## Table of Young's modulus, elastic constant C44, band gap and elastic constant C12, crystals that contain arsenic

For 7 crystals that contain arsenic, the Young's modulus, elastic constant C44, band gap and elastic constant C12 were calculated in VASP with PBE. The results are tabulated here.

```
crystal     structure  Young's modulus (GPa)  C44 (GPa)  band gap (eV)  C12 (GPa)
K2Ca2AsP         P4mm                     28        6.0           1.47          4
Al2GaAs2P       I-4m2                    106       54.2           1.30         26
CsBa2AsBr2      P-6m2                     26        9.1           1.01         15
K2Ca2BiAs        P4mm                     25        6.1           0.94          4
In4AsP3         P-43m                     76       38.9           0.17         44
ZnGeAs2         I-42d                     92       47.5           0.00         42
In4As3P         P-43m                     68       35.0           0.00         39
```

A larger band gap mostly goes with a lower elastic constant C12 in this table. Al2GaAs2P runs against this: its band gap is larger than that of K2Ca2BiAs (1.30 eV against 0.94 eV), yet its elastic constant C12 is higher (26 GPa against 4 GPa).